Films that contain aluminium, calculated surface energy and mean nearest-neighbour distance

Below are the surface energy and mean nearest-neighbour distance of 13 films that contain aluminium. The values come from PET-OMAD-S calculations done in UPET, not from measurement.

```json
[
  {"crystal": "VAl(11-20)", "crystal structure": "WC type", "film": "6.8 Å", "surface energy (J/m²)": 2.071, "mean nearest-neighbour distance (Å)": 2.544},
  {"crystal": "AlPt3(101)", "crystal structure": "I4/mcm", "film": "8.9 Å", "surface energy (J/m²)": 1.672, "mean nearest-neighbour distance (Å)": 2.679},
  {"crystal": "Al4SbAsP2(010)", "crystal structure": "Cm", "film": "4.1 Å", "surface energy (J/m²)": 0.660, "mean nearest-neighbour distance (Å)": 2.361},
  {"crystal": "LaAl2Pd2(100)", "crystal structure": "P4/nmm", "film": "4.4 Å", "surface energy (J/m²)": 1.149, "mean nearest-neighbour distance (Å)": 2.576},
  {"crystal": "TiAlRu2(110)", "crystal structure": "P4/mmm", "film": "4.3 Å", "surface energy (J/m²)": 2.467, "mean nearest-neighbour distance (Å)": 2.507},
  {"crystal": "Al2In3P5(100)", "crystal structure": "I-4m2", "film": "4.0 Å", "surface energy (J/m²)": 0.677, "mean nearest-neighbour distance (Å)": 2.399},
  {"crystal": "Al2Ga(100)", "crystal structure": "C2/m", "film": "14.0 Å", "surface energy (J/m²)": 0.715, "mean nearest-neighbour distance (Å)": 2.834},
  {"crystal": "AlIn3As2P2(010)", "crystal structure": "Cm", "film": "4.1 Å", "surface energy (J/m²)": 0.564, "mean nearest-neighbour distance (Å)": 2.442},
  {"crystal": "Al4SiC2(11-20)", "crystal structure": "R-3m", "film": "3.6 Å", "surface energy (J/m²)": 1.321, "mean nearest-neighbour distance (Å)": 2.001},
  {"crystal": "Al3In(0001)", "crystal structure": "P6_3/mmc", "film": "10.3 Å", "surface energy (J/m²)": 0.674, "mean nearest-neighbour distance (Å)": 2.905},
  {"crystal": "Al2Ga2InP5(100)", "crystal structure": "Imm2", "film": "5.8 Å", "surface energy (J/m²)": 0.928, "mean nearest-neighbour distance (Å)": 2.366},
  {"crystal": "Al3Pt2(10-10)", "crystal structure": "P-3m1", "film": "3.6 Å", "surface energy (J/m²)": 2.064, "mean nearest-neighbour distance (Å)": 2.455},
  {"crystal": "ScAlN2(11-20)", "crystal structure": "R3m", "film": "6.6 Å", "surface energy (J/m²)": 1.531, "mean nearest-neighbour distance (Å)": 1.894}
]
```

At the top of the range in mean nearest-neighbour distance sits Al3In(0001) with 2.905 Å, and at the bottom ScAlN2(11-20) with 1.894 Å. The mean nearest-neighbour distance does not follow the surface energy in any clear way in this set. With 0.677 J/m² and 0.674 J/m², Al2In3P5(100) and Al3In(0001) are nearly equal in surface energy, yet the mean nearest-neighbour distance is 2.399 Å for Al2In3P5(100) and 2.905 Å for Al3In(0001).